Calculated formation energy and volume per atom of crystals of space group Cmcm

The formation energy and volume per atom shown here for 18 crystals of space group Cmcm are calculated values. MACE 0.3.16 was used, with MACE-MPA-0 as the method. No calculation is needed for the mean atomic mass, which is given by the formula.

<table>
<tr><th>crystal</th><th>mean atomic mass (u)</th><th>formation energy (eV/atom)</th><th>volume per atom (Å³)</th></tr>
<tr><td>BaSrZr2O6</td><td>50</td><td>−3.380</td><td>14.9</td></tr>
<tr><td>SrCaTi2O6</td><td>32</td><td>−3.284</td><td>11.9</td></tr>
<tr><td>GdYCuO4</td><td>53</td><td>−2.796</td><td>12.9</td></tr>
<tr><td>Li4SiO4</td><td>13</td><td>−2.472</td><td>9.5</td></tr>
<tr><td>BaMgSO</td><td>52</td><td>−2.216</td><td>21.0</td></tr>
<tr><td>Li4GeO4</td><td>18</td><td>−2.106</td><td>10.1</td></tr>
<tr><td>Li4SnO4</td><td>23</td><td>−1.974</td><td>11.0</td></tr>
<tr><td>CaRhO3</td><td>38</td><td>−1.841</td><td>11.5</td></tr>
<tr><td>BaTe2O6</td><td>54</td><td>−1.721</td><td>15.7</td></tr>
<tr><td>CsCaYTe3</td><td>107</td><td>−1.366</td><td>41.6</td></tr>
<tr><td>Rb2PbO3</td><td>71</td><td>−1.343</td><td>21.3</td></tr>
<tr><td>Ta3N5</td><td>77</td><td>−1.122</td><td>12.9</td></tr>
<tr><td>Hf3AlN</td><td>115</td><td>−0.984</td><td>16.6</td></tr>
<tr><td>SrCuBiS3</td><td>76</td><td>−0.900</td><td>23.4</td></tr>
<tr><td>RbClO4</td><td>31</td><td>−0.825</td><td>20.6</td></tr>
<tr><td>CaSn</td><td>79</td><td>−0.664</td><td>30.7</td></tr>
<tr><td>ZrAl</td><td>59</td><td>−0.474</td><td>19.3</td></tr>
<tr><td>TiWSi</td><td>87</td><td>−0.172</td><td>14.9</td></tr>
</table>

A tendency can be seen for the volume per atom to be larger in crystals whose mean atomic mass is higher. An exception is found for Ta3N5 and RbClO4: the mean atomic mass of Ta3N5 is higher (77 u against 31 u), yet its volume per atom is smaller (12.9 Å³ against 20.6 Å³). The volume per atom increases at every step down the group in the series Li4SiO4 9.5 Å³, Li4GeO4 10.1 Å³, Li4SnO4 11.0 Å³.